# Results for point defects in crystals that contain zirconium: distance to the site's neighbours and change in volume per atom

Below are 11 point defects in crystals that contain zirconium with their distance to the site's neighbours and change in volume per atom, each calculated in MACE using MACE-MPA-0.

| crystal | crystal structure | defect | mean distance to neighbours (Å) | change in volume (%) |
|---|---|---|---|---|
| Zr3Si3N8 | R3 | S-doped, cell of 28 atoms | 2.254 | 6.731 |
| ZrGeO4 | F222 | 25% P, +1.5% biaxial strain in the (110) plane | 2.609 | 6.481 |
| ZrHfAs2 | P-6m2 | 25% Sb | 2.899 | 5.482 |
| ZrBN2Cl | I-4m2 | C-doped, cell of 25 atoms | 1.431 | 2.975 |
| ZrNi4As2 | P4_2/mnm | 12.5% Al | 2.526 | 2.426 |
| ZrTaNb2N4 | P3m1 | Sb-doped, −2.4% biaxial strain in the (0001) plane, cell of 32 atoms | 2.279 | 1.575 |
| Zr3HfN4 | Pm-3m | C-doped, cell of 64 atoms | 2.272 | 0.160 |
| Zr5CN4 | R-3m | 5% Hf | 2.296 | -0.257 |
| ZrHfTi2N4 | Pmmm | Nb-doped, cell of 32 atoms | 2.235 | -0.808 |
| Zr2HfTiSi4 | Pm | 25% Ta | 2.717 | -1.802 |
| ZrNbO4 | P-4m2 | Si-doped, −2.4% biaxial strain in the (001) plane, cell of 24 atoms | 2.156 | -2.702 |

Knowing the change in volume per atom of a crystal here says little about its distance to the site's neighbours. Of all entries, Si-doped ZrNbO4 shows the smallest change in volume per atom, -2.702 %, and S-doped Zr3Si3N8 the largest change in volume per atom, 6.731 %.